### Summary of calculated mean nearest-neighbour distance, maximum zone-centre phonon frequency without LO shift and density in crystals that contain aluminium

For 10 crystals that contain aluminium, the table gives the mean nearest-neighbour distance, maximum zone-centre phonon frequency without LO shift and density. These are calculated values, obtained with MACE-MPA-0 in MACE. Note that the mean atomic mass comes from the formula alone, not from the calculations. Calculations of this kind do not show whether all of these crystals can be made. Some of them exist only on paper.

```
crystal,structure,mean nearest-neighbour distance (Å),"max. phonon at Γ, no LO shift (cm⁻¹)",mean atomic mass (u),density (g/cm³)
Al2CuRh,P4mm,2.5314,270,55.10,6.55
Al6Au5Pd,C2/m,2.6273,315,104.43,10.22
Ti2NbAl3,P-3m1,2.6770,328,44.93,4.53
AlGaIn6Se8,Amm2,2.6498,329,88.59,5.00
Al3NiCu,P3m1,2.4399,363,40.64,4.75
ZrAlN,P31m,2.1218,387,44.07,5.48
La3AlO6,P3m1,2.2578,675,53.97,6.08
YAlO3,Cc,1.8391,763,32.78,3.56
LaYAl2O6,Fm-3m,2.0407,793,37.78,5.86
LaLuAl2O6,P-3m1,1.9512,831,46.38,6.17
```

In this table, LaLuAl2O6 has the highest maximum zone-centre phonon frequency without LO shift, at 831 cm⁻¹, and Al2CuRh the lowest, at 270 cm⁻¹. In general, crystals with a higher maximum zone-centre phonon frequency without LO shift have a smaller mean nearest-neighbour distance, although the relation is only approximate. Compare Ti2NbAl3 and Al2CuRh. The maximum zone-centre phonon frequency without LO shift is higher for Ti2NbAl3 (328 cm⁻¹ against 270 cm⁻¹), but the mean nearest-neighbour distance of Ti2NbAl3 is larger (2.6770 Å against 2.5314 Å), contrary to the trend. If we split the table, the 4 crystals that contain oxygen come to a mean maximum zone-centre phonon frequency without LO shift of 766 cm⁻¹, compared with 332 cm⁻¹ for the remaining ones.